# Mean nearest-neighbour distance, surface energy and work function of films with (001) faces

Here we have 14 films with (001) faces, and for each one the table lists the mean nearest-neighbour distance, surface energy and work function, which we calculated with PBEsol in VASP.

```
crystal          crystal structure    film  mean nearest-neighbour distance (Å)  surface energy (J/m²)  work function (eV)
HoBi(001)                rock salt   6.3 Å                                3.158                    0.6               4.611
ScBi(001)                rock salt  12.0 Å                                2.935                    0.6               4.239
Ag(001)                        fcc  12.2 Å                                2.845                    1.1               4.349
AuPdSn6Bi2(001)                 P2  17.6 Å                                2.809                    0.4               4.076
AlAu2(001)                  I4/mmm  17.5 Å                                2.716                    1.5               4.955
PdTe2(001)                    Pa-3   9.8 Å                                2.683                    0.4               4.552
Pd(001)                      Fd-3m   8.4 Å                                2.602                    1.8               5.037
MgMnGe(001)                 P4/nmm  19.3 Å                                2.556                    0.9               3.570
VNiPt(001)                    C2/c  10.7 Å                                2.520                    2.3               5.098
AlNiRu(001)                   Cmcm   5.7 Å                                2.498                    2.3               4.662
TiTaSi4(001)                  P2/c   6.2 Å                                2.454                    2.7               4.293
AlCo(001)                    P2_13   4.5 Å                                2.333                    2.2               4.181
Hf2TiC3(001)                  Immm  19.1 Å                                2.202                    3.8               3.426
FeB(001)                      Cmcm   7.4 Å                                1.932                    3.5               5.105
```

Among these crystals, HoBi(001) has the largest mean nearest-neighbour distance, 3.158 Å, while FeB(001) has the smallest, 1.932 Å. There's a tendency here in the other direction. Where the surface energy is higher, the mean nearest-neighbour distance is usually smaller. Against the trend, Ag(001) has a higher surface energy than PdTe2(001), 1.1 J/m² against 0.4 J/m², and a mean nearest-neighbour distance that is larger, 2.845 Å against 2.683 Å. Another case of the same kind is HoBi(001) next to AuPdSn6Bi2(001). Here HoBi(001) sits at 0.6 J/m² in surface energy and AuPdSn6Bi2(001) at 0.4 J/m², so HoBi(001) is the one whose surface energy is higher. Even so, HoBi(001) has a mean nearest-neighbour distance of 3.158 Å, which is larger than the 2.809 Å of AuPdSn6Bi2(001).